## A comparison of shear modulus and elastic constant C13 among crystals that contain platinum

The entries of the following table give the shear modulus and elastic constant C13 of 15 crystals that contain platinum, as computed with MACE-MPA-0 in MACE. Of the quantities in the table, the mean atomic mass is the one that follows from the formula rather than from a calculation.

| crystal | structure | shear modulus (GPa) | mean atomic mass (u) | C13 (GPa) |
|---|---|---|---|---|
| FePtIr6 | P4/mmm | 180.31 | 175.53 | 245 |
| CoNi2PtRu4 | P4/mmm | 127.70 | 96.96 | 220 |
| Fe4Ni7Pt5 | P-4m2 | 94.11 | 100.60 | 170 |
| MnNi6Pt | P4/mmm | 92.11 | 75.27 | 156 |
| Fe2Pd3Pt3 | P4mm | 89.49 | 127.02 | 166 |
| FePd3Pt4 | P-4m2 | 73.31 | 144.43 | 185 |
| Ni2Pd2Pt3 | R3m | 64.32 | 130.78 | 145 |
| Cu3AgPt | R3m | 50.37 | 98.72 | 88 |
| CaMgPt3O8 | R3m | 38.94 | 59.82 | 69 |
| Zr2ZnPt | P4mm | 38.84 | 110.73 | 113 |
| BaCoPtAs2 | I-4m2 | 22.83 | 108.24 | 45 |
| ZnInCdPt | P4mm | 21.63 | 121.92 | 72 |
| Ni3PtGe4 | R3 | 18.60 | 82.71 | 109 |
| Pt2NCl | P-4m2 | 17.51 | 109.90 | 112 |
| Pt2SeO | P4/mmm | 14.41 | 121.28 | 112 |

On the whole, the elastic constant C13 follows the shear modulus, with crystals of higher shear modulus mostly showing a higher elastic constant C13. The trend does not hold for every pair. For CaMgPt3O8 the shear modulus is 38.94 GPa, higher than the 17.51 GPa of Pt2NCl, but the elastic constant C13 of CaMgPt3O8 is 69 GPa, which is lower than the 112 GPa found for Pt2NCl.

Likewise, BaCoPtAs2 does not follow the tendency when set beside Pt2SeO. Its shear modulus of 22.83 GPa is higher than the 14.41 GPa of Pt2SeO, while its elastic constant C13, at 45 GPa, is lower than the 112 GPa of Pt2SeO. Taking the 4 crystals that contain iron as one group, their mean elastic constant C13 comes to 192 GPa, against 113 GPa for all other crystals in the table. At 245 GPa, the elastic constant C13 of FePtIr6 is highest among these crystals, and at 45 GPa, that of BaCoPtAs2 is lowest.